Calculated elastic constant C12, c-axis lattice thermal conductivity at 300 K, transverse speed of sound and estimated Vickers hardness: crystals that contain arsenic

This table gives calculated values of the elastic constant C12, c-axis lattice thermal conductivity at 300 K, transverse speed of sound and estimated Vickers hardness for 6 crystals that contain arsenic. All values come from PET-OMAD-S calculations run in UPET.

| crystal | structure | C12 (GPa) | c-axis lattice thermal conductivity at 300 K (W/(m K)) | transverse speed of sound (km/s) | estimated Vickers hardness (GPa) |
|---|---|---|---|---|---|
| Al4SbAsP2 | I-42m | 54 | 25.19 | 3.311 | 5 |
| Al3As2N | I-4m2 | 49 | 11.19 | 3.487 | 7 |
| Al3In2As2P3 | R3m | 47 | 8.29 | 2.904 | 5 |
| AlGa2AsP2 | I-4m2 | 30 | 18.87 | 3.255 | 6 |
| In2AsP | P-4m2 | 27 | 32.70 | 2.329 | 4 |
| GaInAs2 | P-4m2 | 24 | 14.57 | 2.312 | 4 |

Crystals with a higher transverse speed of sound tend to have a higher estimated Vickers hardness as well. One exception is Al4SbAsP2, whose transverse speed of sound of 3.311 km/s is higher than the 3.255 km/s of AlGa2AsP2, whilst its estimated Vickers hardness, 5 GPa, is lower than 6 GPa. Among the crystals in the table, 3 contain indium. Their mean estimated Vickers hardness is 4 GPa, compared with 6 GPa for all others.